We start with 6 crystals of space group Cc that contain selenium. Their lattice parameter c, mean nearest-neighbour distance and density were calculated with SevenNet-0 in SevenNet, and the table shows the results. Unlike the other columns, the mean atomic mass needs no calculation of this kind, since it is fixed by the formula.

```
crystal   c (Å)  mean atomic mass (u)  mean nearest-neighbour distance (Å)  density (g/cm³)
Cd3Se2S   7.491                  87.9                               2.6141              5.1
Ga2Se3    6.729                  75.3                               2.4169              4.8
Cu2GeSe3  6.933                  72.8                               2.4108              5.4
Ga2TeSeS  7.355                  75.6                               2.4089              4.4
Al2TeSeS  7.321                  58.5                               2.3817              3.4
AlCuSeS   6.600                  50.4                               2.3249              4.1
```

The lattice parameter c ranges from 6.600 Å for AlCuSeS up to 7.491 Å for Cd3Se2S. As a rule, though not without exceptions, the crystals whose lattice parameter c is larger also have a higher mean atomic mass.

Not every pair follows this pattern. Compare Al2TeSeS and Ga2Se3: Al2TeSeS has the larger lattice parameter c, 7.321 Å to 6.729 Å, and still its mean atomic mass, 58.5 u, is lower than the 75.3 u of Ga2Se3. Ga2TeSeS and Al2TeSeS have nearly the same lattice parameter c, 7.355 Å and 7.321 Å, but clearly different values of mean atomic mass: 75.6 u and 58.5 u.